Crystals that contain copper: electron–phonon coupling constant, basal-plane Drude plasma energy and basal-plane phonon-limited resistivity at 300 K

Below you'll find electron–phonon coupling constant, basal-plane Drude plasma energy and basal-plane phonon-limited resistivity at 300 K for 13 crystals that contain copper. These are calculated values (PBEsol, run in the unnamed plane-wave code).

```
crystal,structure,electron–phonon coupling λ,basal-plane Drude plasma energy (eV),basal-plane phonon-limited resistivity at 300 K (μΩ cm)
NbCu2Ir,P4/mmm,0.81,6.172,26
CuAuGe2,P-3m1,0.76,8.204,14
CuPd3,I4/mmm,0.35,5.436,12
Cu2PtRh,P4mm,0.31,5.903,13
Al2CuRu,P4/mmm,0.30,5.878,9
Cu2Rh,CdI2 type,0.26,6.813,10
ZnCu,NiAs type,0.26,8.939,4
In4NiCu,P4/mmm,0.26,7.568,5
LiCu2P2,I4/mmm,0.21,4.806,11
CuPd2,I4/mmm,0.20,6.423,6
AlCu5,P-62m,0.19,7.482,4
Cu3Au,I4/mmm,0.14,7.777,3
InCuPd2,I4/mmm,0.14,6.000,4
```

Broadly, the crystals with a larger electron–phonon coupling constant are the ones with a higher basal-plane phonon-limited resistivity at 300 K, though there are exceptions. A case that breaks the pattern is ZnCu. Its electron–phonon coupling constant is larger than that of CuPd2 (0.26 vs. 0.20), and still its basal-plane phonon-limited resistivity at 300 K is lower, 4 μΩ cm against 6 μΩ cm for CuPd2. The highest basal-plane phonon-limited resistivity at 300 K here belongs to NbCu2Ir, at 26 μΩ cm. The lowest basal-plane phonon-limited resistivity at 300 K belongs to Cu3Au, at 3 μΩ cm.